### Table of birefringence, electronic permittivity and transverse speed of sound for crystals of space group P3m1

Listed here are 6 crystals of space group P3m1 together with their birefringence, electronic permittivity and transverse speed of sound, each obtained from a PBE calculation in the unnamed plane-wave code.

| crystal | birefringence, extraordinary less ordinary index | electronic relative permittivity | transverse speed of sound (km/s) |
|---|---|---|---|
| CsTlSnF6 | -0.07 | 2.30 | 1.1 |
| RbTlSnF6 | -0.03 | 2.45 | 1.1 |
| KTlSnF6 | -0.03 | 2.46 | 1.1 |
| Al3AsP2 | 0.00 | 8.59 | 4.0 |
| Al3As2P | 0.00 | 8.99 | 3.6 |
| GaAlN2 | 0.04 | 5.21 | 4.9 |

Among the 3 crystals that contain tin, the transverse speed of sound averages 1.1 km/s, while the others average 4.2 km/s. Where the birefringence is higher, the transverse speed of sound is mostly higher as well.

These results do not establish that every crystal listed can be made. Some of them are known only from calculations.